Computed minimum optical phonon frequency, elastic constant C44 and elastic constant C13 of crystals that contain cobalt

This table lists the minimum optical phonon frequency, elastic constant C44 and elastic constant C13 of 12 crystals that contain cobalt. All values were calculated with PET-OMat-S in UPET.

```
crystal	min. optical phonon at Γ (cm⁻¹)	C44 (GPa)	C13 (GPa)
Fe2CoNi5 (P4/mmm)	138.56	133	131.81
AlFeCoNi (P4mm)	182.61	112	145.72
Al6CoPtRu4 (P4/mmm)	61.48	108	133.33
VCr5Co4 (P4/mmm)	81.39	105	136.02
CoRuB2 (I-4m2)	93.28	98	234.62
Fe2Co2Au3 (I4mm)	45.84	56	138.84
Ti3Co4Pt (R-3m)	101.15	53	120.78
MnCoPt2 (P3m1)	42.14	32	113.24
CoCuAg2 (P-6m2)	54.78	31	77.59
Mn2CoRhGe2 (P-6m2)	74.87	29	73.11
CoNi2Sn6 (I4/mmm)	52.60	22	49.79
La2AlCo2As (P4mm)	80.27	13	35.89
```

In most cases a higher elastic constant C44 goes with a higher elastic constant C13. The tendency does not always hold. For Fe2CoNi5 the elastic constant C44 is 133 GPa, for CoRuB2 it is 98 GPa. The elastic constant C13 of Fe2CoNi5 is 131.81 GPa, which is lower than the 234.62 GPa of CoRuB2. The mean elastic constant C44 is 100 GPa for the 3 crystals that contain iron. It is 55 GPa for all the others. The elastic constant C44 spans a range from 13 GPa for La2AlCo2As to 133 GPa for Fe2CoNi5.